## Table of minimum optical phonon frequency, elastic constant C11 and elastic constant C44 for crystals that contain cobalt

This page collects 9 crystals that contain cobalt together with their minimum optical phonon frequency, elastic constant C11 and elastic constant C44, which we calculated with MACE-MPA-0 using MACE 0.3.16.

| crystal | structure | min. optical phonon at Γ (cm⁻¹) | C11 (GPa) | C44 (GPa) |
|---|---|---|---|---|
| CoAuPtSn | F-43m | 60.56 | 109 | 21.43 |
| Al6CoPt | P-6m2 | 67.02 | 153 | 33.25 |
| CoPt2Si6 | P-3m1 | 20.48 | 167 | 2.68 |
| CoPdSi4 | I4_1/amd | 91.97 | 170 | 26.87 |
| FeCoNi2 | F-43m | 179.89 | 182 | 156.05 |
| Mn2Co3Pd3 | P-4m2 | 101.98 | 200 | 94.32 |
| NbCoPb | half-Heusler | 176.38 | 291 | 57.75 |
| Fe6CoPt5 | P4/mmm | 67.56 | 297 | 112.68 |
| Co3Ru2W | P3m1 | 61.21 | 399 | 82.99 |

The elastic constant C11 ranges from 109 GPa for CoAuPtSn up to 399 GPa for Co3Ru2W. On the whole, the elastic constant C44 follows the elastic constant C11: where the elastic constant C11 is higher, the elastic constant C44 tends to be higher too. Co3Ru2W and FeCoNi2 break the pattern: Co3Ru2W has the higher elastic constant C11 of the two (399 GPa versus 182 GPa), and still its elastic constant C44 (82.99 GPa) is lower than that of FeCoNi2 (156.05 GPa).